## Values of distance to the site's neighbours, change in volume per atom and substitution energy in a set of nitrogen-doped crystals

All entries in the table come from PBE calculations in the unnamed code and give the distance to the site's neighbours, change in volume per atom and substitution energy of 10 nitrogen-doped crystals.

```json
[
  {"crystal": "LiInO", "crystal structure": "P4/mmm", "defect": "N-doped, cell of 24 atoms", "mean distance to neighbours (Å)": 2.21, "change in volume (%)": 1.10, "substitution energy (eV)": 4.3},
  {"crystal": "Ag2S", "crystal structure": "Cmcm", "defect": "N-doped, cell of 24 atoms", "mean distance to neighbours (Å)": 2.15, "change in volume (%)": -3.61, "substitution energy (eV)": 3.3},
  {"crystal": "NiSbO3", "crystal structure": "R3", "defect": "N-doped, cell of 40 atoms", "mean distance to neighbours (Å)": 2.07, "change in volume (%)": -0.52, "substitution energy (eV)": 3.2},
  {"crystal": "MgZnO2", "crystal structure": "Cm", "defect": "N-doped, cell of 32 atoms", "mean distance to neighbours (Å)": 2.04, "change in volume (%)": 0.67, "substitution energy (eV)": 5.6},
  {"crystal": "TaWO4", "crystal structure": "P-42_1m", "defect": "N-doped, cell of 24 atoms", "mean distance to neighbours (Å)": 2.00, "change in volume (%)": -0.09, "substitution energy (eV)": 2.8},
  {"crystal": "Al2O3", "crystal structure": "R-3c", "defect": "N-doped, cell of 40 atoms", "mean distance to neighbours (Å)": 1.97, "change in volume (%)": 0.66, "substitution energy (eV)": 5.5},
  {"crystal": "SrCa2Cu3O6", "crystal structure": "Cmmm", "defect": "N-doped, cell of 24 atoms", "mean distance to neighbours (Å)": 1.87, "change in volume (%)": 0.59, "substitution energy (eV)": 4.4},
  {"crystal": "Mg3AlGaO6", "crystal structure": "R3m", "defect": "N-doped, cell of 44 atoms", "mean distance to neighbours (Å)": 1.86, "change in volume (%)": 0.43, "substitution energy (eV)": 4.3},
  {"crystal": "TiB", "crystal structure": "Pnma", "defect": "N-doped, cell of 32 atoms", "mean distance to neighbours (Å)": 1.75, "change in volume (%)": -1.25, "substitution energy (eV)": 0.3},
  {"crystal": "SiO2", "crystal structure": "P6_322", "defect": "N-doped, cell of 36 atoms", "mean distance to neighbours (Å)": 1.69, "change in volume (%)": 0.67, "substitution energy (eV)": 5.4}
]
```

The change in volume per atom is largest for N-doped LiInO, at 1.10 %, and smallest for N-doped Ag2S, at -3.61 %. In most cases, the larger the change in volume per atom, the higher the substitution energy. The trend does not hold for N-doped LiInO and N-doped Al2O3, among others: N-doped LiInO has the larger change in volume per atom of the two (1.10 % against 0.66 %) but a lower substitution energy (4.3 eV against 5.5 eV).